# Calculated elastic constant C44, density, elastic constant C13 and elastic constant C33 of crystals of three elements

Here we have 8 crystals of three elements. For each one, the elastic constant C44, density, elastic constant C13 and elastic constant C33 were calculated with HSE06 in the unnamed code.

| crystal | C44 (GPa) | density (g/cm³) | C13 (GPa) | C33 (GPa) |
|---|---|---|---|---|
| Nb6CN2 (P-31m) | 147 | 8.22 | 189 | 470.8 |
| TiCo2Si2 (I4/mmm) | 98 | 5.96 | 131 | 381.0 |
| InAuPd2 (P4/mmm) | 76 | 13.09 | 126 | 198.3 |
| ScAuO2 (R-3m) | 22 | 8.23 | 108 | 383.1 |
| InCuO2 (R-3m) | 19 | 6.37 | 102 | 344.0 |
| MgZrN2 (P3m1) | 36 | 4.73 | 75 | 361.4 |
| MgHgTe2 (I-42d) | 20 | 5.77 | 33 | 51.1 |
| AlGaSe5 (I-4) | 18 | 4.59 | 11 | 90.0 |

Now compare the density with the elastic constant C13. Crystals whose density is higher mostly have a higher elastic constant C13 too. This is a tendency, not a strict rule. InAuPd2 and Nb6CN2 break the pattern. The density of InAuPd2 is higher: 13.09 g/cm³ against 8.22 g/cm³. But its elastic constant C13 is lower: 126 GPa against 189 GPa.

One more exception involves ScAuO2 and TiCo2Si2. On density, ScAuO2 is ahead with the higher value: 8.23 g/cm³ against 5.96 g/cm³. On elastic constant C13, though, ScAuO2 comes out lower: 108 GPa against 131 GPa. In the table, InAuPd2 has the highest density. That value is 13.09 g/cm³. At the other end sits AlGaSe5, with 4.59 g/cm³.